## Results for crystals of four elements: volume per atom, density, effective electron mass and effective hole mass

Below you will find volume per atom, density, effective electron mass and effective hole mass of 11 crystals of four elements. The numbers come from PBEsol calculations run in VASP.

| crystal | volume per atom (Å³) | density (g/cm³) | electron mass (mₑ) | hole mass (mₑ) |
|---|---|---|---|---|
| Cs2Pb2BrCl5 (Cmmm) | 36.39 | 4.3 | 0.27 | 0.2 |
| MgCd3Te2Se2 (P3m1) | 30.93 | 5.2 | 0.08 | 0.2 |
| Mg2Ge2Sb3As (C2) | 29.38 | 4.5 | 0.04 | 0.1 |
| Mg3ZnTe2Se2 (C2) | 28.39 | 4.0 | 0.15 | 0.4 |
| Al2CuAuTe4 (I-4) | 28.15 | 6.1 | 0.08 | 0.2 |
| Be2Cd4Te3Se3 (P3m1) | 27.13 | 5.5 | 0.08 | 0.2 |
| Sc4ZnAs4S (R3m) | 26.00 | 3.7 | 3.32 | 2.0 |
| ZnCu2GeS4 (Aem2) | 18.23 | 4.5 | 0.12 | 0.6 |
| ZrSn2Pb3O9 (P4/mmm) | 13.77 | 8.8 | 0.34 | 1.6 |
| YScIn2N4 (Pm) | 12.67 | 6.9 | 0.24 | 0.6 |
| YSc4InN6 (P2/m) | 11.94 | 5.4 | 0.24 | 0.4 |

- Sorting by volume per atom mostly sorts by effective hole mass in reverse: crystals with a larger volume per atom generally show a smaller effective hole mass.
- The trend breaks for Sc4ZnAs4S and YSc4InN6. With 26.00 Å³ against 11.94 Å³, the volume per atom of Sc4ZnAs4S is larger, while its effective hole mass of 2.0 mₑ is larger than the 0.4 mₑ of YSc4InN6.
- For volume per atom, the range runs from 11.94 Å³ for YSc4InN6 up to 36.39 Å³ for Cs2Pb2BrCl5.
- If we split the table, the 3 crystals that contain scandium come to 16.87 Å³ on average for volume per atom, and the remaining ones to 26.55 Å³.